For 9 crystals that contain tellurium, band gap and effective hole mass as calculated with vdW-DF-C09 using SIESTA. The structures used had been relaxed with PBEsol.

| crystal | band gap (eV) | hole mass (mₑ) |
|---|---|---|
| Zn2CdHgTe4 (R3m) | 0.39 | 0.112 |
| Cd6Te2Se3S (Cm) | 0.57 | 0.187 |
| Zn5Te4S (R3m) | 0.68 | 0.212 |
| Cd6TeSe3S2 (Cm) | 0.70 | 0.200 |
| KLuTe2 (I4/mcm) | 1.51 | 0.829 |
| RbLuTe2 (I4/mcm) | 1.66 | 0.968 |
| Mg4Te3Se (Cm) | 2.18 | 0.516 |
| Mg2TeSe (Cm) | 2.20 | 0.565 |
| MgTe (wurtzite) | 2.62 | 0.460 |

Crystals with a larger effective hole mass mostly have a larger band gap. An exception is KLuTe2: its effective hole mass is larger than that of MgTe (0.829 mₑ against 0.460 mₑ), yet its band gap is smaller (1.51 eV against 2.62 eV). The tendency also fails for RbLuTe2 and Mg2TeSe: with a larger effective hole mass than Mg2TeSe (0.968 mₑ against 0.565 mₑ), RbLuTe2 still has a smaller band gap (1.66 eV against 2.20 eV). Of all entries, MgTe has the largest band gap and Zn2CdHgTe4 the smallest band gap, with 2.62 eV and 0.39 eV. Averaged over the 3 crystals that contain magnesium, band gap is 2.33 eV. The remaining crystals average 0.92 eV.